**Maximum gap near the Fermi level, distance to the site's neighbours and change in volume per atom for a set of point defects in crystals that contain nitrogen**

This table contains 9 point defects in crystals that contain nitrogen. Their maximum gap near the Fermi level, distance to the site's neighbours and change in volume per atom were computed with PBE in Quantum ESPRESSO 7.5.

| crystal | crystal structure | defect | max. gap near the Fermi level (eV) | mean distance to neighbours (Å) | change in volume (%) |
|---|---|---|---|---|---|
| BN | I-4m2 | 12.5% Si, −2% biaxial strain in the (001) plane | 3.387 | 1.6754 | 4.5 |
| ScAlN2 | C2/m | 25% Cd, +1% biaxial strain in the (11-20) plane | 0.912 | 2.2592 | 3.6 |
| Ge2SiN4 | P2_1/m | 6.25% O | 1.896 | 1.9244 | 1.7 |
| Si3N4 | I-43d | C-doped, cell of 28 atoms | 2.334 | 1.8315 | 1.2 |
| ScAl2N3 | P-3m1 | C-doped, cell of 36 atoms | 1.937 | 2.1404 | 0.7 |
| GaN | Cmc2_1 | O-doped, +1.5% biaxial strain in the (11-20) plane, cell of 32 atoms | 1.322 | 2.0659 | 0.7 |
| Sc7InN8 | P2/m | 14.3% Zr | 0.266 | 2.2638 | 0.6 |
| TiSiN2O | Cm | 16.7% F | 2.067 | 1.9361 | 0.1 |
| ScInN2 | R-3m | Zr-doped, cell of 32 atoms | 1.120 | 2.2676 | -0.2 |

- Among the crystals listed, BN with 12.5% Si has the largest maximum gap near the Fermi level, at 3.387 eV, and Sc7InN8 with 14.3% Zr the smallest, at 0.266 eV.
- In most cases, the maximum gap near the Fermi level is smaller where the distance to the site's neighbours is larger.
- An exception is formed by C-doped ScAl2N3 and Ge2SiN4 with 6.25% O: C-doped ScAl2N3 has the larger distance to the site's neighbours (2.1404 Å against 1.9244 Å), yet its maximum gap near the Fermi level is larger (1.937 eV against 1.896 eV).